MACE-MPA-0 calculations in MACE 0.3.16 gave the Debye temperature and longitudinal speed of sound listed here for 12 crystals of space group P3m1. The mean atomic mass column is derived from the formula, not computed.

| crystal | elastic Debye temperature (K) | longitudinal speed of sound (km/s) | mean atomic mass (u) |
|---|---|---|---|
| MgHg3S4 | 175.8 | 3.36 | 94.3 |
| MgSnPbS3 | 252.6 | 4.10 | 74.4 |
| GaIn3As2N2 | 279.1 | 4.45 | 74.0 |
| Al2Ga4As5P | 330.6 | 5.29 | 61.5 |
| MnFe2Ni | 437.3 | 5.31 | 56.3 |
| ZrTaAlC | 439.1 | 5.76 | 77.8 |
| Si3Ge2SnC2 | 385.1 | 5.77 | 46.5 |
| AlCoNi | 466.8 | 6.09 | 48.2 |
| Zr2HfCN2 | 606.3 | 7.26 | 66.8 |
| TiNbN2 | 457.6 | 7.28 | 42.2 |
| TaV4CN4 | 578.6 | 7.29 | 45.3 |
| VSiC2 | 650.6 | 8.32 | 25.8 |

Crystals with a higher longitudinal speed of sound mostly have a higher Debye temperature as well. Si3Ge2SnC2 and MnFe2Ni are an exception. With 5.77 km/s against 5.31 km/s, Si3Ge2SnC2 has the higher longitudinal speed of sound, yet its Debye temperature of 385.1 K is lower than the 437.3 K of MnFe2Ni. Mean Debye temperature: 531.9 K for the 5 crystals that contain carbon, 342.8 K for the others. At 650.6 K, the Debye temperature of VSiC2 is the highest in the table. At 175.8 K, that of MgHg3S4 is the lowest.